## Comparing band gaps across crystals that contain strontium

For 11 crystals that contain strontium, we worked out the band gaps. The method was LDA, and the program was FLEUR. The table shows the values. Before these calculations, the structures had been relaxed with a different method, PBEsol. We did not calculate the mean atomic mass. It comes directly from the formula of each crystal.

| crystal | structure | band gap (eV) | mean atomic mass (u) |
|---|---|---|---|
| Sr4ZrHf2TiO12 | P4/m | 2.7 | 52 |
| Sr2ZrHfO6 | Fm-3m | 3.4 | 54 |
| SrPt2 | cubic Laves | 0.0 | 159 |
| SrF2 | Pnma | 7.0 | 42 |
| SrCu2As2 | I4/mmm | 0.0 | 73 |
| SrMoO4 | I4_1/a | 3.7 | 41 |
| SrIr2 | cubic Laves | 0.0 | 157 |
| SrIn2P2 | P6_3/mmc | 0.2 | 76 |
| SrLiSn | P6_3/mmc | 0.0 | 71 |
| SrZr2PbO6 | Amm2 | 3.5 | 57 |
| Sr2ZrTiO6 | I4/m | 2.6 | 41 |

In most cases, a larger band gap goes with a lower mean atomic mass. There may be exceptions. Compare SrZr2PbO6 with Sr2ZrTiO6. The band gap is larger for SrZr2PbO6 (3.5 eV) than for Sr2ZrTiO6 (2.6 eV). But the mean atomic mass of SrZr2PbO6 (57 u) is higher than that of Sr2ZrTiO6 (41 u). SrIn2P2 and SrLiSn are also an exception. SrIn2P2 has the larger band gap (0.2 eV against 0.0 eV), but its mean atomic mass is higher (76 u against 71 u). Of the crystals in the table, 5 contain oxygen. On average, their band gap is 3.2 eV. For the remaining ones it is 1.2 eV.

LDA usually gives band gaps that are smaller than measured values.